Calculated shear modulus, maximum zone-centre phonon frequency without LO shift and Debye temperature for crystals of three elements

Calculations with MACE-MPA-0 in MACE were carried out for 20 crystals of three elements, and the resulting shear modulus, maximum zone-centre phonon frequency without LO shift and Debye temperature are tabulated below.

```json
[
  {"crystal": "CoCu3Ag (Imm2)", "shear modulus (GPa)": 45, "max. phonon at Γ, no LO shift (cm⁻¹)": 216.10, "elastic Debye temperature (K)": 316.31},
  {"crystal": "Pd2TeSe3 (P2_1)", "shear modulus (GPa)": 22, "max. phonon at Γ, no LO shift (cm⁻¹)": 163.49, "elastic Debye temperature (K)": 207.16},
  {"crystal": "Hf3Si3N8 (R3)", "shear modulus (GPa)": 75, "max. phonon at Γ, no LO shift (cm⁻¹)": 782.95, "elastic Debye temperature (K)": 465.69},
  {"crystal": "CaHfO2 (R3m)", "shear modulus (GPa)": 18, "max. phonon at Γ, no LO shift (cm⁻¹)": 463.85, "elastic Debye temperature (K)": 224.58},
  {"crystal": "Ta3B2C (Amm2)", "shear modulus (GPa)": 100, "max. phonon at Γ, no LO shift (cm⁻¹)": 798.30, "elastic Debye temperature (K)": 398.01},
  {"crystal": "FeCoPt (Imm2)", "shear modulus (GPa)": 80, "max. phonon at Γ, no LO shift (cm⁻¹)": 196.86, "elastic Debye temperature (K)": 349.77},
  {"crystal": "Hf3NbN4 (Pmmm)", "shear modulus (GPa)": 114, "max. phonon at Γ, no LO shift (cm⁻¹)": 494.48, "elastic Debye temperature (K)": 449.33},
  {"crystal": "Ta3V3B8 (Cm)", "shear modulus (GPa)": 221, "max. phonon at Γ, no LO shift (cm⁻¹)": 798.43, "elastic Debye temperature (K)": 741.62},
  {"crystal": "K2TaI6 (Fm-3m)", "shear modulus (GPa)": 6, "max. phonon at Γ, no LO shift (cm⁻¹)": 149.56, "elastic Debye temperature (K)": 109.78},
  {"crystal": "Ta3MoSi2 (Fmm2)", "shear modulus (GPa)": 109, "max. phonon at Γ, no LO shift (cm⁻¹)": 330.63, "elastic Debye temperature (K)": 396.12},
  {"crystal": "ZrV3N4 (Cmmm)", "shear modulus (GPa)": 90, "max. phonon at Γ, no LO shift (cm⁻¹)": 542.45, "elastic Debye temperature (K)": 585.93},
  {"crystal": "CuBiTe2 (Pnma)", "shear modulus (GPa)": 13, "max. phonon at Γ, no LO shift (cm⁻¹)": 152.99, "elastic Debye temperature (K)": 143.73},
  {"crystal": "Sc2CoSn (P4/mmm)", "shear modulus (GPa)": 37, "max. phonon at Γ, no LO shift (cm⁻¹)": 220.59, "elastic Debye temperature (K)": 313.69},
  {"crystal": "LaLuSe3 (Pnma)", "shear modulus (GPa)": 25, "max. phonon at Γ, no LO shift (cm⁻¹)": 195.81, "elastic Debye temperature (K)": 214.31},
  {"crystal": "Sc5In2N7 (C2/m)", "shear modulus (GPa)": 126, "max. phonon at Γ, no LO shift (cm⁻¹)": 601.88, "elastic Debye temperature (K)": 688.64},
  {"crystal": "AuSnAs (C2)", "shear modulus (GPa)": 13, "max. phonon at Γ, no LO shift (cm⁻¹)": 203.72, "elastic Debye temperature (K)": 142.60},
  {"crystal": "Nb2CoRu (P4/mmm)", "shear modulus (GPa)": 44, "max. phonon at Γ, no LO shift (cm⁻¹)": 206.53, "elastic Debye temperature (K)": 293.91},
  {"crystal": "TiVSi4 (P2/c)", "shear modulus (GPa)": 113, "max. phonon at Γ, no LO shift (cm⁻¹)": 412.45, "elastic Debye temperature (K)": 705.00},
  {"crystal": "Sc4GeO8 (C2/m)", "shear modulus (GPa)": 53, "max. phonon at Γ, no LO shift (cm⁻¹)": 665.72, "elastic Debye temperature (K)": 527.46},
  {"crystal": "CoAgRu2 (Pmmm)", "shear modulus (GPa)": 68, "max. phonon at Γ, no LO shift (cm⁻¹)": 193.70, "elastic Debye temperature (K)": 344.89}
]
```

Ta3V3B8 has the highest maximum zone-centre phonon frequency without LO shift of the table, 798.43 cm⁻¹, and K2TaI6 the lowest, 149.56 cm⁻¹. A tendency is seen for the Debye temperature to be higher in crystals whose maximum zone-centre phonon frequency without LO shift is higher. Ta3B2C does not follow this tendency. Compared with TiVSi4, it has the higher maximum zone-centre phonon frequency without LO shift (798.30 cm⁻¹ against 412.45 cm⁻¹), but the lower Debye temperature (398.01 K against 705.00 K). CaHfO2 is also an exception. Although a higher maximum zone-centre phonon frequency without LO shift is recorded for CaHfO2 than for FeCoPt (463.85 cm⁻¹ vs. 196.86 cm⁻¹), a lower Debye temperature is obtained for it (224.58 K vs. 349.77 K). A mean maximum zone-centre phonon frequency without LO shift of 605.44 cm⁻¹ is found for the 4 crystals that contain nitrogen, compared with 335.55 cm⁻¹ for the rest. Despite almost equal values of maximum zone-centre phonon frequency without LO shift, 782.95 cm⁻¹ for Hf3Si3N8 and 798.43 cm⁻¹ for Ta3V3B8, the Debye temperature is 465.69 K for the one and 741.62 K for the other.